## Computed work function and density of states near the Fermi level for films with (100) faces that contain carbon

Values for work function and density of states near the Fermi level of 10 films with (100) faces that contain carbon come from PBEsol calculations run in GPAW 26.7.0.

```
crystal       crystal structure                    film  work function (eV)  DOS within 0.2 eV of the Fermi level (states/eV per atom)
Si2Ge3C(100)               Imm2                   7.2 Å                4.70                                                      0.206
SiC(100)                   Ama2                   7.2 Å                4.65                                                      0.200
VMoC(100)                 I-4m2                   8.3 Å                4.35                                                      0.923
Ta5NbC6(100)               C2/m                  14.2 Å                4.20                                                      0.387
TaMoC2(100)                Imm2                   7.4 Å                4.12                                                      0.699
Nb2CN(100)                 Imm2                   7.6 Å                4.09                                                      0.729
YMn2GeC(100)               Cmcm                   5.6 Å                4.03                                                      0.659
TiMoC(100)                I-4m2                   4.2 Å                3.99                                                      0.722
Ti4Si3C(100)                  –  13 Å, C at the surface                3.01                                                      0.444
Hf6CN5(100)                C2/m                   6.8 Å                2.28                                                      0.250
```

Si2Ge3C(100) tops the table in work function with 4.70 eV, while Hf6CN5(100) sits at the bottom with 2.28 eV. In this set, the work function shows no clear trend with the density of states near the Fermi level.